For 12 crystals of two elements, the volume per atom and density below were calculated with HF in VASP. The mean atomic mass follows directly from the formula and is not a calculated value.

```
crystal    structure  volume per atom (Å³)  density (g/cm³)  mean atomic mass (u)
MgB        CsCl type                  12.7             2.30                  17.6
InTe       rock salt                  30.3             6.63                 121.2
SiC      zinc blende                  10.3             3.22                  20.0
NaCl       rock salt                  24.0             2.02                  29.2
SnSe     zinc blende                  41.7             3.93                  98.8
MgO          WC type                   9.5             3.53                  20.2
LiCl       rock salt                  18.1             1.95                  21.2
GaP           P4/mmm                  18.1             4.62                  50.3
PbS        CsCl type                  26.4             7.54                 119.6
NbSi       CsCl type                  16.2             6.19                  60.5
AlRu       CsCl type                  13.4             7.92                  64.0
SiTe          P6/mmm                  24.7             5.24                  77.8
```

Where the mean atomic mass is higher, the volume per atom tends to be larger as well. Compare AlRu and NaCl: AlRu has the higher mean atomic mass (64.0 u, 29.2 u), but the smaller volume per atom (13.4 Å³, 24.0 Å³). The volume per atom ranges from 9.5 Å³ for MgO to 41.7 Å³ for SnSe.